# Comparing electron affinity and ionisation energy in films with (110) faces

The table below collects the electron affinity and ionisation energy for 10 films with (110) faces, computed with r2SCAN in VASP.

| crystal | crystal structure | film | electron affinity (eV) | ionisation energy (eV) |
|---|---|---|---|---|
| BAs(110) | zinc blende | 6.8 Å | 4.75 | 5.48 |
| ZnSiP2(110) | I-42d | 7.6 Å | 4.61 | 5.76 |
| CdSe(110) | zinc blende | 11.0 Å | 4.31 | 5.95 |
| BSb(110) | zinc blende | 3.7 Å | 4.06 | 5.03 |
| Mg2Si(110) | antifluorite | 6.7 Å | 4.02 | 4.13 |
| InAs(110) | zinc blende | 8.6 Å | 3.98 | 5.14 |
| Sr2HfSiO6(110) | Fm-3m | 8.2 Å | 3.73 | 5.31 |
| PbSe(110) | rock salt | 8.6 Å | 3.43 | 4.82 |
| HfSi2C3(110) | Cmc2_1 | 5.0 Å | 2.39 | 3.73 |
| C(110) | diamond | 6.3 Å, H-capped | 0.64 | 3.32 |

As a rough rule in this table, a larger electron affinity goes along with a higher ionisation energy, with some exceptions. One exception is BAs(110) against CdSe(110): BAs(110) has the larger electron affinity (4.75 eV against 4.31 eV), yet its ionisation energy is lower, 5.48 eV against 5.95 eV. Nothing in the table has an electron affinity above that of BAs(110), 4.75 eV, or below that of C(110), 0.64 eV.